# Calculated shear modulus, elastic constant C13, elastic constant C44 and band gap of crystals that contain selenium

For 12 crystals that contain selenium, the shear modulus, elastic constant C13, elastic constant C44 and band gap were calculated with PBEsol, using VASP. The values are given in the table below.

```
crystal	shear modulus (GPa)	C13 (GPa)	C44 (GPa)	band gap (eV)
Na2Li2SeS (R3m)	12.7	24.9	17.12	2.6
Mg2HgTe2Se (I-4m2)	13.3	35.7	19.03	0.7
Cd2SeO (P-4m2)	13.6	63.7	14.14	0.0
Hg5Se4S (R3m)	14.5	37.9	12.48	0.0
MgCd4Se5 (I-4m2)	15.2	45.5	22.23	0.8
LiCdAgSiSe4 (I-4)	15.2	37.1	17.51	1.1
Mg3HgSeS3 (P3m1)	16.0	41.0	14.27	1.2
InCd2CuSe4 (I-42m)	18.4	50.0	26.13	0.0
MgGa2Se4 (I-42m)	18.4	25.2	20.54	1.1
Zn2TeSe (I-42d)	26.2	46.5	35.74	1.2
ZnSe (R3m)	28.3	39.0	23.91	1.3
Ni3Se2 (R32)	53.4	69.2	52.17	0.0
```

In this set, the shear modulus is highest for Ni3Se2 and lowest for Na2Li2SeS, with values of 53.4 GPa and 12.7 GPa. Crystals with a higher shear modulus mostly have a higher elastic constant C44 as well. This does not hold for Hg5Se4S and Na2Li2SeS. The shear modulus of Hg5Se4S is higher (14.5 GPa against 12.7 GPa), but its elastic constant C44 is lower (12.48 GPa against 17.12 GPa). The tendency is also not followed by Mg3HgSeS3 and Mg2HgTe2Se. For Mg3HgSeS3, the shear modulus (16.0 GPa) is higher than for Mg2HgTe2Se (13.3 GPa), but the elastic constant C44 (14.27 GPa) is lower than for Mg2HgTe2Se (19.03 GPa).